### Maximum shift of a host atom and density of states near the Fermi level of point defects in crystals that contain copper

These are calculated values, not measured ones: maximum shift of a host atom and density of states near the Fermi level for 13 point defects in crystals that contain copper, computed with r2SCAN using VASP.

```
crystal   crystal structure                                     defect  max. shift of a host atom (Å)  DOS within 0.4 eV of the Fermi level (states/eV per atom)
ScCu2IN2              P-6m2               Cu vacancy, cell of 23 atoms                           0.16                                                        0.7
Hf2Cu                I4/mmm           O interstitial, cell of 28 atoms                           0.11                                                        0.5
CuPt2W               P4/mmm         W-on-Cu antisite, cell of 32 atoms                           0.04                                                        0.5
Al4CuIr                I422               Cu vacancy, cell of 23 atoms                           0.05                                                        0.4
Cu3Pt            Cu3Au type           O interstitial, cell of 33 atoms                           0.18                                                        0.4
CuS                P6_3/mmc  S vacancy (5-fold site), cell of 35 atoms                           0.62                                                        0.4
MgCuSn         half-Heusler               Mg vacancy, cell of 23 atoms                           0.04                                                        0.4
Cu                      fcc           N interstitial, cell of 28 atoms                           0.12                                                        0.3
AlCu3                  Pmmn               Al vacancy, cell of 31 atoms                           0.05                                                        0.3
Cu3Au            Cu3Au type        Au-on-Cu antisite, cell of 32 atoms                           0.08                                                        0.3
Al3CuAg                P3m1        Cu-on-Ag antisite, cell of 30 atoms                           0.12                                                        0.3
CuAsS                  Pnma         S-on-Cu antisite, cell of 24 atoms                           0.49                                                        0.3
ZrCuSi2              P4/nmm        Si-on-Cu antisite, cell of 32 atoms                           0.12                                                        0.2
```

There is no clear trend between the maximum shift of a host atom and the density of states near the Fermi level here.